**Calculated Debye temperature, elastic constant C33 and mean nearest-neighbour distance of crystals of space group P3m1**

This table gives calculated Debye temperature, elastic constant C33 and mean nearest-neighbour distance for 12 crystals of space group P3m1. The calculations used SevenNet-0 and were run in SevenNet.

| crystal | elastic Debye temperature (K) | C33 (GPa) | mean nearest-neighbour distance (Å) |
|---|---|---|---|
| NbSi7C8 | 803.51 | 406.13 | 1.9040 |
| Al3InC2O2 | 498.71 | 205.63 | 1.9521 |
| Al2PN | 482.06 | 265.90 | 2.0107 |
| MgHg7O8 | 147.90 | 137.06 | 2.2107 |
| Hf2TiCN2 | 485.74 | 377.87 | 2.2143 |
| Zr4Hf2CN5 | 494.03 | 369.43 | 2.2884 |
| Ti2CoNi2Si4 | 241.91 | 203.27 | 2.3570 |
| Zn4TeSe2S | 228.55 | 95.71 | 2.4688 |
| Al3CuPt | 262.62 | 205.41 | 2.4963 |
| AlCoAg | 254.26 | 225.05 | 2.5372 |
| NaAlTe2 | 113.69 | 30.65 | 2.6894 |
| HgCdSe2 | 138.01 | 62.96 | 2.6982 |

Of the crystals listed, HgCdSe2 has the largest mean nearest-neighbour distance, at 2.6982 Å, and NbSi7C8 has the smallest, at 1.9040 Å. Across the table, the mean nearest-neighbour distance is usually smaller where the Debye temperature is higher. Compared with MgHg7O8, Al3CuPt has a higher Debye temperature (262.62 K versus 147.90 K) but a larger mean nearest-neighbour distance (2.4963 Å versus 2.2107 Å), contrary to the general pattern.